### Crystals of space group C222: Young's modulus, minimum optical phonon frequency and lattice parameter c

The table below lists the Young's modulus, minimum optical phonon frequency and lattice parameter c of 8 crystals of space group C222, as calculated with PBE in the unnamed code.

```
crystal    Young's modulus (GPa)  min. optical phonon at Γ (cm⁻¹)  c (Å)
Zr3HfO8                      116                           117.51   5.70
Zr3GeO8                      126                           112.08   5.59
Zr3TiO8                      117                           101.71   5.62
ZrHfSi2O8                    179                            92.53   5.31
In6AsP5                       77                            57.46   6.00
CoAuSn8                       70                            42.00   6.51
AuPtSn8                       56                            37.71   6.57
ZnNiSn8                       42                            29.95   6.48
```

A tendency can be seen for the minimum optical phonon frequency to be higher in those crystals whose Young's modulus is higher. ZrHfSi2O8 and Zr3HfO8 illustrate that the relation is not strict: ZrHfSi2O8 has the higher Young's modulus of the two (179 GPa against 116 GPa), yet the lower minimum optical phonon frequency (92.53 cm⁻¹ against 117.51 cm⁻¹).